Crystals that contain nitrogen compared by mean nearest-neighbour distance and density

r2SCAN+D4 calculations in VASP 6.6.1 gave the mean nearest-neighbour distance and density listed here for 12 crystals that contain nitrogen. Mean atomic mass comes from the formula, not from the calculations.

| crystal | mean nearest-neighbour distance (Å) | mean atomic mass (u) | density (g/cm³) |
|---|---|---|---|
| Zn2BrN (P3m1) | 2.078 | 56.2 | 5.3 |
| Ga4P3N (P-43m) | 2.153 | 48.2 | 4.6 |
| Al4As3N (Amm2) | 2.181 | 43.3 | 3.8 |
| GaN (wurtzite) | 1.943 | 41.9 | 6.1 |
| AlGa2N3 (P3m1) | 1.911 | 34.7 | 5.2 |
| Al7GaN8 (Pmm2) | 1.887 | 23.2 | 3.7 |
| AlN (wurtzite) | 1.882 | 20.5 | 3.3 |
| MgSiN2 (I-42d) | 1.831 | 20.1 | 3.2 |
| Si3N4 (P6_3/m) | 1.728 | 20.0 | 3.2 |
| BN (zinc blende) | 1.562 | 12.4 | 3.5 |
| LiN3 (R-3m) | 1.436 | 12.2 | 1.9 |
| H4C4NO (C2/c) | 1.119 | 8.2 | 1.5 |

At the extremes of density stand GaN with 6.1 g/cm³ and H4C4NO with 1.5 g/cm³. In most pairs of crystals, the one with the higher density also has the higher mean atomic mass. The trend fails for GaN against Ga4P3N. With the higher density (6.1 g/cm³ against 4.6 g/cm³), GaN has the lower mean atomic mass (41.9 u against 48.2 u). Heavier atoms, yet lower density: the atoms of Ga4P3N take up more room than those of GaN (17.540 Å³ against 11.322 Å³). AlGa2N3 and Al4As3N form one more exception, as AlGa2N3 has the higher density of the two (5.2 g/cm³ and 3.8 g/cm³) but a lower mean atomic mass (34.7 u and 43.3 u). Volume per atom is 18.959 Å³ for Al4As3N and 10.995 Å³ for AlGa2N3. This difference is why Al4As3N is less dense despite its heavier atoms. The density hardly separates Zn2BrN (5.3 g/cm³) from AlGa2N3 (5.2 g/cm³), but the mean atomic mass does: 56.2 u against 34.7 u. Mean density: 4.9 g/cm³ for the 4 crystals that contain gallium, 3.2 g/cm³ for the rest.